### Calculated ionisation energy and minimum direct gap for films with (10-10) faces

The table lists ionisation energy and minimum direct gap for 13 films with (10-10) faces. All values were calculated with r2SCAN in VASP.

| crystal | crystal structure | film | ionisation energy (eV) | minimum direct gap (eV) |
|---|---|---|---|---|
| ZrSiC2(10-10) | P6_3mc | 5.7 Å | 2.9 | 0.54 |
| MgPb3S4(10-10) | R-3m | 5.8 Å | 4.9 | 0.87 |
| InAs(10-10) | wurtzite | 11.2 Å | 5.1 | 0.88 |
| Cd3TeSe2(10-10) | P6_3mc | 7.6 Å | 5.6 | 1.46 |
| CdSe(10-10) | wurtzite | 11.2 Å | 6.0 | 1.56 |
| CdTe(10-10) | wurtzite | 11.9 Å | 5.5 | 1.66 |
| BP(10-10) | wurtzite | 11.0 Å | 5.2 | 1.74 |
| MgZnO2(10-10) | R-3m | 3.5 Å | 5.6 | 1.94 |
| AlInO3(10-10) | P6_3/mmc | 11.4 Å | 5.7 | 1.96 |
| Mg3Zn2CdO6(10-10) | P31m | 10.0 Å | 6.1 | 2.23 |
| AlP(10-10) | wurtzite | 16.7 Å | 5.9 | 2.30 |
| MgCd5SeS5(10-10) | P31m | 6.2 Å | 6.3 | 2.60 |
| ZnSe(10-10) | P6_3mc | 3.5 Å | 6.0 | 2.65 |

For ionisation energy, the top value is 6.3 eV, for MgCd5SeS5(10-10). The bottom value is 2.9 eV, for ZrSiC2(10-10). There is a tendency here. Crystals with a larger minimum direct gap usually have a higher ionisation energy. MgZnO2(10-10) goes against this: its minimum direct gap is larger than that of CdSe(10-10) (1.94 eV against 1.56 eV), yet its ionisation energy is lower (5.6 eV against 6.0 eV). The mean ionisation energy is 6.0 eV over the 4 crystals that contain selenium. Over the others it is 5.2 eV.